## Work function and mean nearest-neighbour distance in a set of films with (0001) faces that contain lead

We calculated the work function and mean nearest-neighbour distance of 8 films with (0001) faces that contain lead with PBEsol in Quantum ESPRESSO, and the table collects the results.

```
crystal          crystal structure                     film  work function (eV)  mean nearest-neighbour distance (Å)
Ba5Pb9Sb6(0001)                  –  14 Å, Sb at the surface                3.46                               3.2993
Ti3Pb(0001)               P6_3/mmc                    4.7 Å                4.23                               2.7405
CdPb(0001)                       –  12 Å, Cd at the surface                3.80                               3.3421
WPb2(0001)                  P6_222                   12.6 Å                4.20                               2.8553
Pb(0001)                         –  12 Å, Pb at the surface                3.81                               3.3847
GePb(0001)                       –  12 Å, Ge at the surface                4.75                               3.0474
SnPb(0001)                       –  12 Å, Sn at the surface                4.19                               3.3224
BaPb3(0001)                   R-3m                   22.9 Å                3.18                               3.3573
```

The largest work function belongs to GePb(0001), at 4.75 eV. The smallest belongs to BaPb3(0001), at 3.18 eV. Crystals with a larger work function mostly have a smaller mean nearest-neighbour distance. The tendency does not hold for Pb(0001) and Ba5Pb9Sb6(0001). Although Pb(0001) has the larger work function, 3.81 eV compared with 3.46 eV, its mean nearest-neighbour distance of 3.3847 Å is larger than the 3.2993 Å of Ba5Pb9Sb6(0001).